**Computed electron affinity, ionisation energy and maximum atomic spin moment, films with (110) faces**

Calculations with PBE in the unnamed plane-wave code gave the electron affinity, ionisation energy and maximum atomic spin moment shown below for 6 films with (110) faces.

| crystal | crystal structure | film | electron affinity (eV) | ionisation energy (eV) | max. spin moment of an atom (μB) |
|---|---|---|---|---|---|
| HfVO4(110) | I4_1md | 7.1 Å | 4.68 | 4.75 | 1.287 |
| K2MgMnF6(110) | C2/m | 9.3 Å | 1.43 | 3.63 | 4.131 |
| TiTaO4(110) | I4_1md | 9.5 Å | 4.28 | 4.38 | 0.655 |
| Cs2TlMoF6(110) | Fm-3m | 13.5 Å | 2.05 | 3.02 | 1.677 |
| Cu2P2O7(110) | C2/m | 10.4 Å | 6.56 | 6.61 | 0.649 |
| Cs3CoF6(110) | Fm-3m | 6.8 Å | 4.11 | 4.48 | 2.949 |

The extremes of ionisation energy are 6.61 eV for Cu2P2O7(110) and 3.02 eV for Cs2TlMoF6(110). Crystals with a higher ionisation energy mostly have a larger electron affinity as well. The tendency does not hold for K2MgMnF6(110) and Cs2TlMoF6(110). Although K2MgMnF6(110) has the higher ionisation energy, 3.63 eV against 3.02 eV, its electron affinity of 1.43 eV is smaller than the 2.05 eV of Cs2TlMoF6(110). The 3 crystals that contain oxygen have a mean ionisation energy of 5.25 eV. The others average 3.71 eV.